**Calculated effective electron mass and volume per atom of crystals of three elements**

We calculated the effective electron mass and volume per atom for 11 crystals of three elements and collected the results in the table below. The method was r2SCAN+D3(BJ), and the program was VASP.

```
crystal                    electron mass (mₑ)  volume per atom (Å³)
Bi6Te7Se2 (C2/m)                        0.137                33.799
BiSb5Te9 (Cm)                           0.115                33.118
CuTe2I (P2_1/c)                         0.760                31.372
Bi5SbS9 (Cm)                            0.229                25.860
Ga3InSe4 (Cm)                           0.137                25.752
Al2AsP (R3m)                            0.315                21.358
CsCaF3 (cubic perovskite)               0.451                18.331
Al3PN2 (Amm2)                           0.257                18.029
Ba2PbO4 (Pbam)                          0.451                17.712
Ge2H2O3 (R-3)                           0.871                12.945
H2SO4 (P2_12_12_1)                      0.549                 9.918
```

Of all the crystals, Bi6Te7Se2 had the largest volume per atom (33.799 Å³), while H2SO4 had the smallest (9.918 Å³). Next we compared the volume per atom with the effective electron mass. Crystals with a larger volume per atom mostly had a smaller effective electron mass, though not in every case. Not all crystals followed this. Compared with Al3PN2, CuTe2I had a larger volume per atom, 31.372 Å³ against 18.029 Å³, and still a larger effective electron mass, 0.760 mₑ against 0.257 mₑ. We split the table into two groups. The 3 crystals that contain tellurium had a mean volume per atom of 32.763 Å³, and the rest had a mean of 18.738 Å³.